The table below lists the density of states near the Fermi level and maximum atomic spin moment of 10 chromium-doped crystals, all calculated with HSE06 in the unnamed plane-wave code.

\begin{tabular}{lrrrr}
\hline
crystal & crystal structure & defect & DOS within 0.4 eV of the Fermi level (states/eV per atom) & max. spin moment of an atom (μB) \\
\hline
MnPd & CsCl type & Cr-doped, cell of 32 atoms & 0.37 & 4.526 \\
Nb4Al3 & P6/mmm & Cr-doped, cell of 28 atoms & 0.53 & 3.907 \\
WN & WC type & Cr-doped, cell of 36 atoms & 0.34 & 3.355 \\
FeCo2Si & Heusler & Cr-doped, cell of 32 atoms & 0.12 & 3.281 \\
Ir3W & P6\_3/mmc & Cr-doped, cell of 24 atoms & 0.37 & 3.063 \\
RuO2 & Pa-3 & Cr-doped, cell of 24 atoms & 0.17 & 2.581 \\
VO2 & Pnma & Cr-doped, cell of 24 atoms & 0.00 & 2.556 \\
NbC & rock salt & Cr-doped, cell of 32 atoms & 0.30 & 2.552 \\
TiN & rock salt & Cr-doped, cell of 32 atoms & 0.28 & 2.486 \\
Rh2WO6 & P4\_2/mnm & Cr-doped, cell of 36 atoms & 0.03 & 2.118 \\
\hline
\end{tabular}

Among these crystals, Cr-doped MnPd has the largest maximum atomic spin moment, at 4.526 μB, while Cr-doped Rh2WO6 has the smallest maximum atomic spin moment, at 2.118 μB. The maximum atomic spin moment and the density of states near the Fermi level follow each other fairly well. A larger maximum atomic spin moment usually means a higher density of states near the Fermi level.

Not every crystal fits, though. Cr-doped FeCo2Si has a maximum atomic spin moment of 3.281 μB against 2.552 μB for Cr-doped NbC, but its density of states near the Fermi level, at 0.12 states/eV per atom, is lower than the 0.30 states/eV per atom of Cr-doped NbC. The 3 crystals that contain oxygen have a mean maximum atomic spin moment of 2.418 μB, compared with 3.310 μB for the rest.